**Table of density and mean nearest-neighbour distance for crystals of two elements**

The table lists the density and mean nearest-neighbour distance of 13 crystals of two elements, which we calculate with PBEsol in GPAW 26.7.0.

```
crystal  structure  density (g/cm³)  mean nearest-neighbour distance (Å)
GeSn          Fmmm            6.987                                2.687
FeMo7        Im-3m           10.176                                2.681
Ba2N          R-3m            4.733                                2.724
InCd          Pmmn            8.219                                3.115
Al2Cu         P2/m            4.559                                2.604
CoOs5          R32           21.030                                2.631
Mn3Fe4        R-3m            8.512                                2.398
LuNi5       P6/mmm           10.154                                2.444
FeMo          Cmmm            9.549                                2.575
GaIr     CsCl type           15.694                                2.621
SnH       P4_2/mmc            6.355                                2.119
V3B4          Immm            5.541                                1.949
TlAs2       P6/mmm            8.942                                2.938
```

Sorting by density leaves the mean nearest-neighbour distance without a clear pattern. The mean nearest-neighbour distance ranges from 1.949 Å for V3B4 to 3.115 Å for InCd.